Using AM05 as implemented in Quantum ESPRESSO 7.5, we computed the minimum direct gaps of 13 crystals of two elements. The table below summarizes these values. The calculations start from structures that had already been relaxed with PBE. No calculation is needed for the mean atomic mass, which follows from the formula of each crystal.

```
crystal  structure  mean atomic mass (u)  minimum direct gap (eV)
SiGe      wurtzite                 50.36                    0.315
WSe3        P4/ncc                105.19                    0.624
Zr8O13         R-3                 44.66                    0.805
Hf8O13         R-3                 77.90                    0.965
ZnO      rock salt                 40.69                    1.930
AlP       wurtzite                 28.98                    2.251
TiO2      I4_1/amd                 26.62                    2.401
BeTe      wurtzite                 68.31                    2.690
ZrO2      P4_2/mnm                 41.07                    3.528
La2O3        P-3m1                 65.16                    3.947
HfO2        P2_1/c                 70.16                    4.119
HfO2      I4_1/amd                 70.16                    4.708
SiO2        P3_221                 20.03                    5.877
```

The values of the minimum direct gap span from 0.315 eV, found for SiGe, to 5.877 eV, found for SiO2. Across these crystals, knowing the mean atomic mass says little about the minimum direct gap. For the 9 crystals that contain oxygen, the mean minimum direct gap comes to 3.142 eV, against 1.470 eV for all others.